# Young's modulus, bulk modulus and minimum optical phonon frequency of crystals of space group Immm

For 20 crystals of space group Immm, Young's modulus, bulk modulus and minimum optical phonon frequency were calculated with PBEsol, using the unnamed plane-wave code. The results are collected below.

```
crystal    Young's modulus (GPa)  bulk modulus (GPa)  min. optical phonon at Γ (cm⁻¹)
KAg2Cl3                       19                35.2                           -65.53
Sc3In2N5                     304               199.3                           111.80
Ge3Se2S                      121                67.9                          -100.80
ZrTiGe2O8                    288               219.6                            61.67
Y3In2N5                      257               168.1                            85.64
Nb2NiSi2                     333               215.6                           122.21
Sr3Fe2O5                     164               103.0                            94.38
Cu4Pt                        163               188.8                            86.87
Ba3LaPb2                      32                24.5                            31.85
Ta2VC3                       542               330.3                           144.53
Mg2SnS3                       96                69.7                            91.75
Mg2SnTe3                      68                48.7                            54.84
SrY2CoO5                     163               145.9                           -39.15
Pb3SeS2                       80                57.7                            31.16
SrCd2O3                      102               104.6                          -130.45
CoNi4Si10                    178               162.9                           102.92
Sc4AlN5                      391               218.2                            99.75
La2TaN3O                     247               191.1                          -293.46
Hf3WO8                       223               234.7                            32.91
V3CN2                        470               332.0                           113.55
```

Ta2VC3 has the highest minimum optical phonon frequency in the table (144.53 cm⁻¹), and La2TaN3O has the lowest minimum optical phonon frequency (-293.46 cm⁻¹). In general, the Young's modulus increases with the minimum optical phonon frequency, though not in every case.

The trend does not always hold. Mg2SnS3 has a higher minimum optical phonon frequency than La2TaN3O (91.75 cm⁻¹ against -293.46 cm⁻¹), yet its Young's modulus is lower: 96 GPa compared with 247 GPa. Sr3Fe2O5 and ZrTiGe2O8 also run against the trend. The minimum optical phonon frequency of Sr3Fe2O5 is higher (94.38 cm⁻¹ against 61.67 cm⁻¹), but the Young's modulus of Sr3Fe2O5, 164 GPa, is lower than the 288 GPa found for ZrTiGe2O8. Crystals that contain oxygen, 6 in number, average -45.68 cm⁻¹ in minimum optical phonon frequency, compared with 65.04 cm⁻¹ for the rest. Any negative value among the phonon frequencies marks an imaginary mode, which indicates that the structure is not stable in this arrangement. Calculations of this kind do not show whether all of these crystals can be made. Some exist only on paper.